The table lists the distance to the site's neighbours and change in volume per atom of 7 bromine-doped crystals that contain sulfur, all calculated with rev-vdW-DF2 in Quantum ESPRESSO 7.5.

| crystal | crystal structure | defect | mean distance to neighbours (Å) | change in volume (%) |
|---|---|---|---|---|
| WMo3Te4S4 | P3m1 | Br-doped, cell of 36 atoms | 2.6249 | −0.9 |
| WMoSe3S | P3m1 | Br-doped, cell of 36 atoms | 2.6512 | −0.3 |
| TaMo3S8 | P-6m2 | Br-doped, cell of 36 atoms | 2.6340 | 0.1 |
| WMo2Se2S4 | P3m1 | Br-doped, cell of 36 atoms | 2.6344 | 0.2 |
| WMoSeS3 | R3m | Br-doped, −1.5% biaxial strain in the (0001) plane, cell of 24 atoms | 2.6545 | 0.7 |
| WS2 | P6_3/mmc | Br-doped, cell of 24 atoms | 2.6548 | 1.0 |
| TaWS4 | P-6m2 | Br-doped, cell of 24 atoms | 2.6710 | 1.4 |

The change in volume per atom tended to follow the distance to the site's neighbours. Crystals whose distance to the site's neighbours was larger generally showed a larger change in volume per atom. Br-doped WMoSe3S and Br-doped TaMo3S8 went against this. With a distance to the site's neighbours of 2.6512 Å, Br-doped WMoSe3S exceeded Br-doped TaMo3S8, at 2.6340 Å, yet the change in volume per atom of Br-doped WMoSe3S was −0.3 % and thus smaller than the 0.1 % of Br-doped TaMo3S8. The calculated change in volume per atom was largest for Br-doped TaWS4 (1.4 %) and smallest for Br-doped WMo3Te4S4 (−0.9 %).